The following table gives calculated values for the volume per atom and minimum optical phonon frequency of 10 crystals of space group R3m. The calculations were carried out in UPET 0.3.1 with PET-OMat-S+D3(BJ).

| crystal | volume per atom (Å³) | min. optical phonon at Γ (cm⁻¹) |
|---|---|---|
| Zn2NCl | 16.579 | 66.58 |
| NaAgCl2 | 27.345 | 10.69 |
| LiInTe2 | 31.674 | 25.52 |
| BiSb3Te3S3 | 28.220 | 13.12 |
| WTeS | 20.635 | 159.08 |
| CdPbTe2 | 37.586 | 19.22 |
| BiSbTe3 | 32.885 | 43.38 |
| Mg2PCl | 24.164 | 64.24 |
| YSc4Al2N7 | 10.797 | 88.64 |
| Lu2O3 | 13.949 | 76.65 |

- Broadly speaking, the volume per atom decreases as the minimum optical phonon frequency increases in this set, so that a higher minimum optical phonon frequency generally means a smaller volume per atom.
- The tendency does not hold for every pair. Compare BiSbTe3 and NaAgCl2: BiSbTe3 has the higher minimum optical phonon frequency (43.38 cm⁻¹ against 10.69 cm⁻¹), while its volume per atom is larger (32.885 Å³ against 27.345 Å³).
- One more exception can be observed. Here WTeS shows a higher minimum optical phonon frequency than Lu2O3, with 159.08 cm⁻¹ against 76.65 cm⁻¹, while the volume per atom of WTeS (20.635 Å³) is larger than that of Lu2O3 (13.949 Å³).
- Of the crystals in the table, CdPbTe2 has the largest volume per atom, 37.586 Å³, and YSc4Al2N7 has the smallest, 10.797 Å³.